### Electron affinity and minimum direct gap calculated for films with (100) faces

Using VASP 6.6.1 with optB86b-vdW, we computed the electron affinity and minimum direct gap of 10 films with (100) faces, and the table reports the results. Relaxation of the crystal structures had been carried out earlier, with PBEsol.

| crystal | crystal structure | film | electron affinity (eV) | minimum direct gap (eV) |
|---|---|---|---|---|
| TiO2(100) | P4_2/mnm | 9.2 Å | 5.44 | 2.4 |
| Sr2SO3(100) | – | 10 Å, S at the surface | 3.50 | 1.8 |
| AlIn2Cu3O6(100) | – | 14 Å, O at the surface | 5.68 | 0.2 |
| Al6SbAsP4(100) | – | 8 Å, Sb at the surface | 4.43 | 1.5 |
| NaN3(100) | C2/m | 8.9 Å | 1.62 | 4.1 |
| ZnCd4Se2S3(100) | Imm2 | 4.1 Å | 3.94 | 2.1 |
| Pb5TeSe4(100) | C2/m | 6.3 Å | 4.23 | 0.6 |
| YVO4(100) | I4_1/amd | 10.7 Å | 4.69 | 3.0 |
| Sr2SeO3(100) | – | 10 Å, Se at the surface | 3.79 | 1.3 |
| Si2Ge3Sn(100) | I-4m2 | 6.1 Å, H-capped | 3.56 | 1.0 |

Of all entries, NaN3(100) shows the largest minimum direct gap and AlIn2Cu3O6(100) the smallest, at 4.1 eV and 0.2 eV respectively. Sorting the crystals by minimum direct gap does not bring any clear order into their electron affinities.